This table holds density of states near the Fermi level and mean nearest-neighbour distance of 13 films with (001) faces. Each value is an r2SCAN result from GPAW.

```
crystal        crystal structure                    film  DOS within 0.2 eV of the Fermi level (states/eV per atom)  mean nearest-neighbour distance (Å)
PbSb2(001)                     –  7 Å, Sb at the surface                                                      0.631                                3.406
In(001)                   I4/mmm                  11.3 Å                                                      0.484                                3.319
Au(001)                      fcc                   8.3 Å                                                      0.268                                2.906
Al(001)                      fcc                   6.0 Å                                                      0.408                                2.820
Ti(001)                      fcc                   6.2 Å                                                      2.200                                2.799
Pd(001)                      fcc                  11.7 Å                                                      2.013                                2.759
Pt(001)                      fcc                   3.9 Å                                                      1.850                                2.727
Mo(001)                      bcc                   7.8 Å                                                      1.320                                2.652
RhTe2(001)                  Pa-3                  12.9 Å                                                      0.466                                2.633
HfTa2Si6(001)               C222                   6.6 Å                                                      0.748                                2.569
TiCu2(001)                  Cmcm                   4.4 Å                                                      0.634                                2.516
ZrN(001)               rock salt                  13.7 Å                                                      0.297                                2.232
AlMoB(001)                  Cmcm                   7.7 Å                                                      0.458                                2.146
```

Sorting by mean nearest-neighbour distance does not bring out any clear order in density of states near the Fermi level.